### Results for point defects in crystals that contain cobalt: defect formation energy, outward shift of the neighbours and maximum shift of a host atom

Below are 12 point defects in crystals that contain cobalt with their defect formation energy, outward shift of the neighbours and maximum shift of a host atom. All values were calculated with PET-OMat-S using UPET.

```
crystal    crystal structure                                                       defect  defect formation energy (eV)  mean outward shift of neighbours (Å)  max. shift of a host atom (Å)
Co3Sn2S2                R-3m                   Sn vacancy (8-fold site), cell of 27 atoms                          1.68                                  0.09                          0.112
Co3S4                  Fd-3m                   Co vacancy (4-fold site), cell of 27 atoms                          1.34                                  0.07                          0.068
Al3CoNiIr               P4mm                          Ir-on-Co antisite, cell of 24 atoms                         −0.64                                  0.03                          0.064
GaFe3Co4              P4/mmm                          Ga-on-Co antisite, cell of 32 atoms                          0.58                                  0.03                          0.087
CoNi3                   Cmmm                          Ni-on-Co antisite, cell of 32 atoms                         −0.09                                  0.01                          0.013
HfCoNiSi2              I-4m2                          Ni-on-Si antisite, cell of 25 atoms                          1.30                                  0.00                          0.047
FeCoNi6               P4/mmm  Co-on-Ni antisite (next to 4 Fe and 8 Ni), cell of 32 atoms                          0.05                                  0.00                          0.014
CoNiPd                  P3m1                                 Ni vacancy, cell of 26 atoms                          1.62                                 −0.01                          0.032
TaNbCo6                P-6m2                   Co vacancy (site 2 of 2), cell of 23 atoms                          1.85                                 −0.01                          0.093
CoMo15                 Pm-3m                   Mo vacancy (site 2 of 4), cell of 31 atoms                          2.89                                 −0.03                          0.030
CoAu5Sn6               P-3m1                   Au vacancy (site 3 of 3), cell of 35 atoms                          1.10                                 −0.09                          0.124
AlCoAg                  I4mm                                 Co vacancy, cell of 26 atoms                          0.37                                 −0.11                          0.145
```

The highest defect formation energy in the table belongs to the Mo vacancy in CoMo15, at 2.89 eV, and the lowest defect formation energy belongs to the Ir-on-Co antisite in Al3CoNiIr, at −0.64 eV. In this table, the maximum shift of a host atom and the defect formation energy don't seem to be related in any clear way. For the 5 crystals that contain nickel, the mean defect formation energy comes to 0.45 eV. The remaining crystals average 1.40 eV.